## The band gap on the k-point mesh, volume per atom and maximum atomic spin moment of crystals of three elements

Using VASP 6.6.1 and PBE+U, we calculated the band gap on the k-point mesh, volume per atom and maximum atomic spin moment for 20 crystals of three elements, and the table shows the results. Zero stands for any gap under 0.1 eV. One property here is not a result of the calculations at all: the mean atomic mass follows from the formula alone.

```
crystal     structure  gap on the k-point mesh (eV)  volume per atom (Å³)  mean atomic mass (u)  max. spin moment of an atom (μB)
EuCo4C4      P4_2/nmc                          0.00                  9.44                  48.4                               6.6
Fe2BO4           Pnma                          1.06                 10.26                  26.6                               4.3
Al2Co2O5     P6_3/mmc                          1.91                 10.53                  28.0                               2.7
TaV2O6         P4_2nm                          0.98                 11.09                  42.1                               1.9
VMn3O6           Cmmm                          0.00                 11.11                  31.2                               4.1
ZrNiO3            R-3                          4.03                 11.70                  39.6                               1.8
CoSnF4     P2_12_12_1                          2.19                 12.99                  42.3                               2.8
In2FeO4          Imma                          0.00                 13.33                  49.9                               3.7
CoHgF4           Pbcn                          0.75                 14.23                  55.9                               2.8
Gd3FeO6        Cmc2_1                          2.93                 14.31                  62.4                               6.8
VSe2O6         P2_1/c                          1.37                 15.91                  33.9                               1.0
Gd2Ru3Si5        Ibam                          0.00                 16.64                  75.8                               6.9
Ca4Cr6O13       I-43m                          0.00                 16.83                  29.6                               3.0
Gd3Fe4Ge4        Immm                          0.00                 17.88                  89.6                               7.0
Gd3Rh4Ru         Cmcm                          0.00                 19.24                 123.1                               6.9
Cs2NiF5          C2/m                          2.31                 19.41                  52.4                               2.3
MnTl2F4        P4_122                          2.96                 20.70                  77.1                               4.7
Eu3Pd4As4        Pmmm                          0.00                 21.79                 107.4                               6.7
EuLuGa2          Pbcm                          0.00                 23.89                 116.6                               6.8
Eu4LuMg24       I-43m                          0.00                 26.13                  47.1                               6.8
```

Of all the crystals here, Eu4LuMg24 has the largest volume per atom (26.13 Å³) and EuCo4C4 the smallest (9.44 Å³). The mean atomic mass generally follows the volume per atom. Crystals with a larger volume per atom mostly show a higher mean atomic mass, even if not all of them do.

Not every crystal fits. Ca4Cr6O13 has a volume per atom of 16.83 Å³ and EuCo4C4 one of 9.44 Å³, so the volume per atom of Ca4Cr6O13 is larger. Yet the mean atomic mass of Ca4Cr6O13 is lower: 29.6 u against 48.4 u. A similar volume per atom does not guarantee a similar mean atomic mass. Gd3Rh4Ru and Cs2NiF5 are close in volume per atom (19.24 Å³ and 19.41 Å³) yet differ clearly in mean atomic mass (123.1 u and 52.4 u). Among the 9 crystals that contain oxygen, the mean volume per atom is 12.79 Å³. The remaining crystals average 18.39 Å³.